This entry gives volume per atom and minimum direct gap for 6 crystals of four elements. The values come from B3LYP calculations in VASP. Unlike the other columns, the mean atomic mass is derived from the formula.

| crystal | mean atomic mass (u) | volume per atom (Å³) | minimum direct gap (eV) |
|---|---|---|---|
| Al4CN2O (I-42m) | 20.49 | 10.90 | 4.23 |
| ScCdPS (R3m) | 55.10 | 26.64 | 3.46 |
| AlCdPS (R3m) | 50.61 | 23.30 | 3.01 |
| Al4SeCN2 (I-42m) | 28.37 | 13.35 | 2.03 |
| MgCd2Se2S (P3m1) | 73.19 | 22.26 | 1.96 |
| InCdPS (R3m) | 72.57 | 26.76 | 1.65 |

For volume per atom, the top value is 26.76 Å³, for InCdPS. The bottom value is 10.90 Å³, for Al4CN2O. There is a tendency here. Crystals with a higher mean atomic mass usually have a larger volume per atom. MgCd2Se2S goes against this: its mean atomic mass is higher than that of ScCdPS (73.19 u against 55.10 u), yet its volume per atom is smaller (22.26 Å³ against 26.64 Å³). The 3 crystals that contain phosphorus have a mean volume per atom of 25.57 Å³. The others have a mean volume per atom of 15.50 Å³.